MACE 0.3.16 was used with MACE-MPA-0 for all entries. The table holds Young's modulus, elastic constant C33 and Debye temperature. It covers 11 crystals that contain magnesium.

| crystal | Young's modulus (GPa) | C33 (GPa) | elastic Debye temperature (K) |
|---|---|---|---|
| LiMg6InO8 (P4/mmm) | 241 | 236.1 | 750 |
| MgMn2GaNi4 (R-3m) | 118 | 270.4 | 353 |
| Mg2Co (P6_222) | 65 | 116.0 | 342 |
| Mg2PCl (P-6m2) | 42 | 127.4 | 321 |
| CaMgPt3O8 (R3m) | 105 | 159.4 | 321 |
| Mg3Cd4O7 (R3m) | 67 | 184.9 | 300 |
| Mg2Cd4Se3S3 (P-3m1) | 73 | 104.0 | 273 |
| Mg2ZnHgS4 (I-42m) | 56 | 72.1 | 270 |
| Mg2Zn3Se5 (R3m) | 57 | 96.7 | 256 |
| Mg4TeSe3 (R3m) | 45 | 81.4 | 244 |
| MgHgS2 (P-4m2) | 47 | 64.5 | 217 |

LiMg6InO8 has the highest Debye temperature in the table, at 750 K. MgHgS2 has the lowest, at 217 K. Compare the Debye temperature with the elastic constant C33. Crystals with a higher Debye temperature mostly have a higher elastic constant C33 too. This is a tendency, not a rule. Not every pair fits. Mg2Co has the higher Debye temperature, 342 K compared with 300 K for Mg3Cd4O7. Its elastic constant C33, 116.0 GPa, is lower than the 184.9 GPa of Mg3Cd4O7.